Listed below are 14 films that contain silver with their band gap and ionisation energy. All values were computed with HSE06 using VASP 6.6.1. The crystal structures were relaxed beforehand with PBE.

| crystal | crystal structure | film | band gap (eV) | ionisation energy (eV) |
|---|---|---|---|---|
| YAgF4(11-20) | R-3m | 7.9 Å | 4.680 | 7.55 |
| NaAgBrCl(11-20) | R3m | 8.3 Å | 3.770 | 6.67 |
| Cs2GaAgCl6(11-20) | P-3m1 | 14.8 Å | 3.679 | 6.60 |
| CuAgCl2(11-20) | P3m1 | 7.9 Å | 2.909 | 6.61 |
| AgGaS2(110) | – | 8 Å, S at the surface | 2.762 | 6.69 |
| ScAgS2(11-20) | R3m | 5.6 Å | 2.758 | 6.28 |
| AgHF2(10-10) | R-3m | 8.9 Å | 2.725 | 7.66 |
| Ga2Ag2TeS3(110) | – | 8 Å, Te at the surface | 2.617 | 6.16 |
| InAgSe2(110) | I-42d | 6.6 Å | 2.214 | 6.28 |
| Ag2O(111) | Pn-3m | 11.1 Å | 1.408 | 5.83 |
| RhAgO2(11-20) | R-3m | 6.2 Å | 1.335 | 5.41 |
| NaCr2AgSe4(11-20) | – | 8 Å, Ag at the surface | 0.891 | 5.70 |
| AgBiS(010) | Pnma | 4.4 Å | 0.865 | 5.43 |
| Ag2Se(001) | P2_12_12_1 | 15.4 Å | 0.353 | 5.60 |

Where the ionisation energy is higher, the band gap is mostly larger too. Compare AgHF2(10-10) and Cs2GaAgCl6(11-20). The ionisation energy is higher for AgHF2(10-10) (7.66 eV) than for Cs2GaAgCl6(11-20) (6.60 eV), while the band gap is smaller for AgHF2(10-10) (2.725 eV) than for Cs2GaAgCl6(11-20) (3.679 eV). Averaged over the 3 crystals that contain selenium, the band gap is 1.153 eV. The remaining crystals average 2.683 eV. The largest band gap in the table belongs to YAgF4(11-20) (4.680 eV), the smallest to Ag2Se(001) (0.353 eV).